The following table covers 12 point defects in crystals that contain arsenic and gives their distance to the site's neighbours and change in volume per atom as calculated with PBE in VASP.

| crystal | crystal structure | defect | mean distance to neighbours (Å) | change in volume (%) |
|---|---|---|---|---|
| Ga2AsN | P3m1 | P-doped, cell of 32 atoms | 2.31 | -1.01 |
| Ga2AsP | P-4m2 | 12.5% Si, +1% biaxial strain in the (001) plane | 2.41 | 0.26 |
| AlGa3SbAs3 | P3m1 | Si-doped, cell of 32 atoms | 2.46 | -0.04 |
| Ga2In3AsP4 | R3m | Si-doped, cell of 30 atoms | 2.50 | 0.05 |
| Ga2In2AsP3 | R3m | 8.33% Ge | 2.51 | 0.60 |
| TaNbAsP | Pc | Mo-doped, cell of 32 atoms | 2.56 | -0.55 |
| AlAs | zinc blende | Se-doped, cell of 32 atoms | 2.59 | 0.00 |
| In2AsP | P3m1 | 11.1% Ge | 2.63 | 0.52 |
| SrPd2As2 | I4/mmm | 25% Ag | 2.66 | 2.23 |
| CdPt5As | P4/mmm | Pb-doped, cell of 28 atoms | 2.71 | 2.79 |
| Al2SbAs | P3m1 | Te-doped, cell of 36 atoms | 2.79 | 1.96 |
| GaIn2As3 | P3m1 | Pb-doped, cell of 36 atoms | 2.83 | 2.16 |

The distance to the site's neighbours ranges from 2.31 Å for P-doped Ga2AsN up to 2.83 Å for Pb-doped GaIn2As3. In general, where the change in volume per atom is larger, the distance to the site's neighbours is larger too. The trend fails for Ga2AsP with 12.5% Si against Mo-doped TaNbAsP: Ga2AsP with 12.5% Si leads in change in volume per atom (0.26 % against -0.55 %), but its distance to the site's neighbours is smaller (2.41 Å against 2.56 Å). Averaged over the 6 crystals that contain gallium, the distance to the site's neighbours is 2.50 Å. The other crystals average 2.66 Å.